## A table of maximum shift of a host atom and outward shift of the neighbours for boron vacancies in crystals that contain nitrogen

Here we look at 10 boron vacancies in crystals that contain nitrogen. For each of them the table gives the maximum shift of a host atom and outward shift of the neighbours, calculated with PET-OMat-S in UPET 0.3.1.

| crystal | crystal structure | defect | max. shift of a host atom (Å) | mean outward shift of neighbours (Å) |
|---|---|---|---|---|
| HfTiBN | R3m | B vacancy, cell of 27 atoms | 0.124 | 0.08 |
| GaB2AsN2 | Cm | B vacancy (2-fold site), cell of 35 atoms | 0.447 | 0.36 |
| Al3B5N8 | Cm | B vacancy (site 4 of 5), cell of 31 atoms | 0.297 | 0.20 |
| B5P4N | Cm | B vacancy (site 3 of 5), cell of 29 atoms | 0.417 | 0.18 |
| BN | wurtzite | B vacancy, cell of 47 atoms | 0.152 | 0.14 |
| GaBN2 | P3m1 | B vacancy, cell of 35 atoms | 0.443 | -0.03 |
| Cu4BN2Cl | P4/mmm | B vacancy, cell of 31 atoms | 0.734 | 0.73 |
| Al2GaB3N6 | P31m | B vacancy, cell of 35 atoms | 0.576 | -0.03 |
| B8PN7 | Cm | B vacancy (site 3 of 8), cell of 47 atoms | 0.257 | 0.21 |
| Li3BN2 | I4_1/amd | B vacancy, cell of 23 atoms | 0.966 | -0.67 |

Of all the crystals listed, the B vacancy in Cu4BN2Cl has the largest outward shift of the neighbours, at 0.73 Å. The smallest outward shift of the neighbours belongs to the B vacancy in Li3BN2, at -0.67 Å. If we compare the outward shift of the neighbours with the maximum shift of a host atom, no clear pattern appears in this set of crystals.